**Crystals that contain oxygen compared by minimum direct gap and effective hole mass**

For 10 crystals that contain oxygen we calculated the minimum direct gap and effective hole mass with PBEsol+U, using VASP. The results are collected in the table below. Before these calculations, all structures had been relaxed with PBE.

```
crystal        structure  minimum direct gap (eV)  hole mass (mₑ)
LaSc2BiO6            R32                    1.828             3.8
Lu2AlGaO6             R3                    4.126             2.3
ZrHfGe2O8             Pm                    1.738             1.8
Hg3WPb3Sb2O14       P321                    1.698             1.6
BaSn2PbO6           Amm2                    1.330             1.5
LaGa2BiO6            R32                    2.384             1.5
AlBO3               R-3c                    5.821             1.3
TiSnPb2O6            R3m                    2.561             0.8
BaTi2SnO6           P4mm                    2.602             0.7
MgZn2Cd3O6            Cm                    0.422             0.3
```

Of the crystals listed, AlBO3 has the largest minimum direct gap (5.821 eV) and MgZn2Cd3O6 has the smallest minimum direct gap (0.422 eV). Comparing the effective hole mass column with the minimum direct gap column, we find no clear pattern between the two.